Crystals that contain boron, elastic constant C44, elastic constant C11, elastic constant C13 and volume per atom

Below are the elastic constant C44, elastic constant C11, elastic constant C13 and volume per atom of 17 crystals that contain boron. All values were calculated with PET-MAD-S 1.6, using UPET.

```
crystal     structure  C44 (GPa)  C11 (GPa)  C13 (GPa)  volume per atom (Å³)
Al3BSb4         P-4m2         45      106.8         43                 26.44
In4BSb2P3         R3m         24       58.0         40                 26.31
Ga4BSb3As2        R3m         35      117.0         29                 24.19
Al2InBAs4         R3m         34      118.1         39                 21.93
NbZn2BAs4         I-4         33       95.5         66                 20.70
Ca2Si3B           R32         36      139.2         37                 18.30
Li4BN2Cl       P4/mmm          0       63.0          0                 17.26
Al2GaB2P5         R3m         61      183.6         48                 16.83
AlB2As3         I-4m2         95      198.2         60                 16.53
AlBP2           P-4m2         96      205.1         60                 15.78
Tl2BC2         I4/mmm         16      120.2         27                 15.42
TiNbB            P3m1         41      283.5         68                 14.35
LuRuB           P-62m        103      181.3         96                 14.03
Sc2BN3         I4/mmm         67      224.5         71                 10.76
GaB4As2N3         R3m         83      229.2         88                 10.15
ScAl2B3N6        P31m         18      183.9        143                  8.82
AlB2N3          I-4m2        249      670.8        164                  7.27
```

In the table, AlB2N3 has the highest elastic constant C44, at 249 GPa, and Li4BN2Cl has the lowest elastic constant C44, at 0 GPa. A higher elastic constant C44 generally goes with a higher elastic constant C11. Compare Al3BSb4 with ScAl2B3N6: the elastic constant C44 is 45 GPa and 18 GPa, so Al3BSb4 has the higher elastic constant C44. The elastic constant C11 of Al3BSb4 (106.8 GPa) is nevertheless lower than that of ScAl2B3N6 (183.9 GPa).